## Change in volume per atom and distance to the site's neighbours computed for a set of point defects in crystals that contain gallium

The change in volume per atom and distance to the site's neighbours given here for 8 point defects in crystals that contain gallium are results of PET-OMat-S calculations run in UPET.

| crystal | crystal structure | defect | change in volume (%) | mean distance to neighbours (Å) |
|---|---|---|---|---|
| Ga3In3As5P | Pmm2 | 10% S | 0.027 | 2.620 |
| GaBPN | Pmn2_1 | Mn-doped, cell of 32 atoms | 2.785 | 1.828 |
| Al2GaN3 | Cmc2_1 | C-doped, cell of 36 atoms | 1.129 | 1.936 |
| Al5Ga2Sb2As5 | R3m | Zn-doped, cell of 42 atoms | -0.054 | 2.548 |
| AlGa5Ru6 | Pmmm | 8.33% Cu | -0.114 | 2.675 |
| GaIn3BiAs3 | Amm2 | Si-doped, cell of 32 atoms | -0.912 | 2.576 |
| Al2GaInN4 | P-42m | 12.5% Zn | 1.311 | 2.073 |
| Al5GaN6 | P3m1 | Zn-doped, cell of 48 atoms | 0.515 | 2.011 |

As a tendency, the distance to the site's neighbours and the change in volume per atom move in opposite directions. An exception appears when Ga3In3As5P with 10% S is compared with Zn-doped Al5Ga2Sb2As5. With a distance to the site's neighbours of 2.620 Å against 2.548 Å, Ga3In3As5P with 10% S has the larger distance to the site's neighbours, while its change in volume per atom (0.027 %) is larger than that of Zn-doped Al5Ga2Sb2As5 (-0.054 %). Among these crystals, the distance to the site's neighbours is largest for AlGa5Ru6 with 8.33% Cu (2.675 Å) and smallest for Mn-doped GaBPN (1.828 Å).